Listed here are 8 crystals of the CsCl type with their maximum atomic spin moment, lattice parameter a and maximum zone-centre phonon frequency without LO shift. These are calculated values, obtained with PBEsol in the unnamed plane-wave code, not measurements.

| crystal | max. spin moment of an atom (μB) | a (Å) | max. phonon at Γ, no LO shift (cm⁻¹) |
|---|---|---|---|
| ThGd | 7.06 | 3.93 | 97.9 |
| ThDy | 4.70 | 3.90 | 103.2 |
| GdCd | 7.19 | 3.71 | 112.2 |
| MnW | 0.59 | 2.97 | 148.2 |
| VPt | 1.59 | 3.08 | 151.0 |
| MnRu | 2.87 | 2.95 | 230.1 |
| FeCo | 2.72 | 2.80 | 254.1 |
| MgMn | 3.39 | 3.20 | 281.7 |

As a rule, crystals with a larger lattice parameter a have a lower maximum zone-centre phonon frequency without LO shift, though the tendency is not strict. One exception is MgMn. Its lattice parameter a is larger than that of MnW (3.20 Å against 2.97 Å), yet its maximum zone-centre phonon frequency without LO shift is higher (281.7 cm⁻¹ against 148.2 cm⁻¹). The lattice parameter a hardly differs between MnW and MnRu, at 2.97 Å and 2.95 Å. Their maximum zone-centre phonon frequencies without LO shift, 148.2 cm⁻¹ and 230.1 cm⁻¹, differ clearly. Of the crystals listed, MgMn has the highest maximum zone-centre phonon frequency without LO shift, at 281.7 cm⁻¹, and ThGd has the lowest maximum zone-centre phonon frequency without LO shift, at 97.9 cm⁻¹.